### Values of band gap, ionisation energy and electron affinity in films with (11-20) faces

The 8 films with (11-20) faces in the table below were calculated with r2SCAN in VASP, and for each we give the band gap, ionisation energy and electron affinity. Structural relaxation was carried out separately, with PBEsol, ahead of these calculations.

| crystal | crystal structure | film | band gap (eV) | ionisation energy (eV) | electron affinity (eV) |
|---|---|---|---|---|---|
| InN(11-20) | – | 7 Å, In at the surface | 0.8 | 5.5 | 4.774 |
| Al4SbAs2P(11-20) | R3m | 8.1 Å | 1.1 | 5.4 | 4.253 |
| RbTiPBr2(11-20) | P-6m2 | 8.4 Å | 0.3 | 4.5 | 4.171 |
| Ga3AsP2(11-20) | P3m1 | 7.8 Å | 1.4 | 5.4 | 4.079 |
| BN(11-20) | wurtzite | 8.9 Å | 4.4 | 6.9 | 2.483 |
| AlBN2(11-20) | P3m1 | 7.1 Å | 2.9 | 5.1 | 2.227 |
| KZnP(11-20) | – | 8 Å, K at the surface | 1.8 | 4.0 | 2.151 |
| KNaI2(11-20) | R-3m | 7.1 Å | 3.9 | 5.5 | 1.562 |

On the whole, the band gap falls as the electron affinity rises. The trend does not hold for BN(11-20) and KZnP(11-20). Although the electron affinity of BN(11-20) is larger (2.483 eV versus 2.151 eV), its band gap (4.4 eV) is larger than that of KZnP(11-20) (1.8 eV). The 4 crystals that contain phosphorus have a mean band gap of 1.1 eV, compared with 3.0 eV for the rest.